# Minimum direct gaps, crystals of two elements

8 crystals of two elements. Columns: minimum direct gaps. Values calculated with WC, run in Quantum ESPRESSO. Structures relaxed beforehand with LDA. The mean atomic mass needs no calculation and is given from the formula.

```json
[
  {"crystal": "In2S3 (R-3c)", "minimum direct gap (eV)": 0.89, "mean atomic mass (u)": 65.16},
  {"crystal": "Si7Ge (R3m)", "minimum direct gap (eV)": 1.31, "mean atomic mass (u)": 33.65},
  {"crystal": "SrH2 (rutile)", "minimum direct gap (eV)": 2.18, "mean atomic mass (u)": 29.88},
  {"crystal": "HgH2 (rutile)", "minimum direct gap (eV)": 2.29, "mean atomic mass (u)": 67.54},
  {"crystal": "CaH2 (rutile)", "minimum direct gap (eV)": 2.48, "mean atomic mass (u)": 14.03},
  {"crystal": "MgH2 (rutile)", "minimum direct gap (eV)": 4.54, "mean atomic mass (u)": 8.77},
  {"crystal": "Si3N4 (P31c)", "minimum direct gap (eV)": 4.64, "mean atomic mass (u)": 20.04},
  {"crystal": "SiO2 (Cc)", "minimum direct gap (eV)": 5.82, "mean atomic mass (u)": 20.03}
]
```

In most rows a larger minimum direct gap goes with a lower mean atomic mass. HgH2 vs Si7Ge: the minimum direct gap of HgH2 is larger (2.29 eV vs 1.31 eV), its mean atomic mass higher (67.54 u vs 33.65 u). Contrary to the trend. Of all entries, SiO2 has the largest minimum direct gap and In2S3 the smallest (5.82 eV and 0.89 eV). Replacing one element down its group lowers the minimum direct gap each time: MgH2 4.54 eV, CaH2 2.48 eV, SrH2 2.18 eV.